**Crystals that contain sulfur: maximum atomic spin moment and band gap**

Here are 11 crystals that contain sulfur with their maximum atomic spin moment and band gap. These values come from TPSS calculations run in VASP 6.6.1. The crystal structures were relaxed beforehand with PBE, not with the method used for these values.

```json
[
  {"crystal": "Eu2TeS", "structure": "P4/mmm", "max. spin moment of an atom (μB)": 6.509, "band gap (eV)": 0.0},
  {"crystal": "EuS", "structure": "rock salt", "max. spin moment of an atom (μB)": 6.402, "band gap (eV)": 0.0},
  {"crystal": "MgMnSeS", "structure": "Pmm2", "max. spin moment of an atom (μB)": 4.363, "band gap (eV)": 1.1},
  {"crystal": "MnPbS2", "structure": "C2/m", "max. spin moment of an atom (μB)": 4.272, "band gap (eV)": 0.5},
  {"crystal": "MnGeS2", "structure": "C2/m", "max. spin moment of an atom (μB)": 4.215, "band gap (eV)": 0.3},
  {"crystal": "MnPtS2", "structure": "C2/m", "max. spin moment of an atom (μB)": 4.183, "band gap (eV)": 0.3},
  {"crystal": "Mn2SeS", "structure": "C222", "max. spin moment of an atom (μB)": 4.094, "band gap (eV)": 1.3},
  {"crystal": "Fe4S3O3", "structure": "R32", "max. spin moment of an atom (μB)": 3.511, "band gap (eV)": 0.0},
  {"crystal": "ZnCr2S4", "structure": "spinel", "max. spin moment of an atom (μB)": 2.927, "band gap (eV)": 0.4},
  {"crystal": "VCrS4", "structure": "I-4", "max. spin moment of an atom (μB)": 2.294, "band gap (eV)": 0.0},
  {"crystal": "CrS2", "structure": "I-42d", "max. spin moment of an atom (μB)": 2.208, "band gap (eV)": 0.0}
]
```

If you sort by maximum atomic spin moment, Eu2TeS comes out on top with 6.509 μB and CrS2 at the bottom with 2.208 μB. Band gap and maximum atomic spin moment don't seem to be connected in any obvious way here.